**Crystals of space group Imm2 and their Debye temperature and Young's modulus**

This table gives Debye temperature and Young's modulus for 13 crystals of space group Imm2. The values are not measured. They were calculated with PET-OMAD-S, using UPET.

```
crystal      elastic Debye temperature (K)  Young's modulus (GPa)
Si9C                                621.26                    149
ZrHf2Ti2N5                          579.03                    357
Ti2RuMoN2                           562.27                    293
ZrHf2CN2                            537.69                    388
Al2GaP2N                            525.78                    138
Al3AsPN                             493.96                    123
Zr8TeSe3N8                          451.67                    192
Al2GaAs2N                           421.09                    124
In2B3As5                            371.75                    127
Al2GaSb2N                           323.89                     93
Al5Sb3As2                           307.18                     79
Al2InSb3                            237.88                     62
In3BiTe4Se2                         149.97                     36
```

The table shows a tendency for the Debye temperature to increase with the Young's modulus. Some crystals do not fit this tendency. ZrHf2CN2 and Si9C do not follow this tendency. ZrHf2CN2 has the higher Young's modulus (388 GPa against 149 GPa), but its Debye temperature is lower (537.69 K against 621.26 K).

Zr8TeSe3N8 and Al2GaP2N break the tendency too. The Young's modulus of Zr8TeSe3N8 is higher, at 192 GPa compared with 138 GPa for Al2GaP2N, but its Debye temperature is lower, at 451.67 K compared with 525.78 K. For the 3 crystals that contain zirconium, the mean Young's modulus is 312 GPa, compared with 122 GPa for the others. Consider the series Al2GaP2N 138 GPa, Al2GaAs2N 124 GPa, Al2GaSb2N 93 GPa. One element is replaced by the next one down the same group, and each time the Young's modulus decreases.